The table below lists the outward shift of the neighbours, maximum shift of a host atom and defect formation energy of 12 point defects in crystals that contain aluminium, all calculated with PBEsol in Quantum ESPRESSO 7.5.

```
crystal     crystal structure                                             defect  mean outward shift of neighbours (Å)  max. shift of a host atom (Å)  defect formation energy (eV)
Al4CuRu                  R-3m                Cu-on-Ru antisite, cell of 24 atoms                                   0.0                            0.0                         0.301
VAlFe2                Heusler                 V-on-Al antisite, cell of 32 atoms                                   0.0                            0.0                         1.081
Ga3AlN4                 P-43m                Al-on-Ga antisite, cell of 32 atoms                                   0.0                            0.0                        -1.740
Al6AsP5                 P-4m2   As-on-P antisite (site 3 of 3), cell of 48 atoms                                   0.1                            0.1                         0.322
Ti2Al5                   R-3m                Al-on-Ti antisite, cell of 28 atoms                                   0.0                            0.1                        -0.560
Sc2AlGaO6                  R3  Ga-on-Sc antisite (site 1 of 2), cell of 40 atoms                                  -0.1                            0.1                         4.081
InAlSb2                  P3m1                In-on-Al antisite, cell of 36 atoms                                   0.1                            0.1                         0.067
AlPd                CsCl type                Pd-on-Al antisite, cell of 32 atoms                                   0.1                            0.1                         2.451
Sc3AlIn3N7                 Cm         Sc vacancy (site 2 of 3), cell of 27 atoms                                   0.2                            0.2                         9.052
Al4In2As5N               P3m1         As vacancy (site 2 of 5), cell of 35 atoms                                  -0.3                            0.3                         3.493
AlIn3As2P2                 Pm                       Al vacancy, cell of 31 atoms                                  -0.2                            0.4                         4.354
GaAlSb2                    Pm         Sb vacancy (site 3 of 6), cell of 23 atoms                                  -0.3                            0.8                         3.133
```

The highest defect formation energy in the table belongs to the Sc vacancy in Sc3AlIn3N7 (9.052 eV). The lowest belongs to the Al-on-Ga antisite in Ga3AlN4 (-1.740 eV). As a rough rule, crystals with a larger maximum shift of a host atom here also tend to have a higher defect formation energy, though not in every case. The Al-on-Ti antisite in Ti2Al5 and the V-on-Al antisite in VAlFe2 go against the trend. The maximum shift of a host atom is larger for the Al-on-Ti antisite in Ti2Al5 (0.1 Å versus 0.0 Å), but the defect formation energy of the Al-on-Ti antisite in Ti2Al5 (-0.560 eV) is lower than that of the V-on-Al antisite in VAlFe2 (1.081 eV). The Sb vacancy in GaAlSb2 and the Sc vacancy in Sc3AlIn3N7 are also an exception. The maximum shift of a host atom of the Sb vacancy in GaAlSb2 (0.8 Å) is larger than that of the Sc vacancy in Sc3AlIn3N7 (0.2 Å), and still the defect formation energy of the Sb vacancy in GaAlSb2 (3.133 eV) is lower than the 9.052 eV of the Sc vacancy in Sc3AlIn3N7. Averaged over the 4 crystals that contain indium, the defect formation energy comes to 4.242 eV, compared with 1.134 eV for the remaining ones. The defects are neutral, and their energies are for atoms exchanged with the pure elements.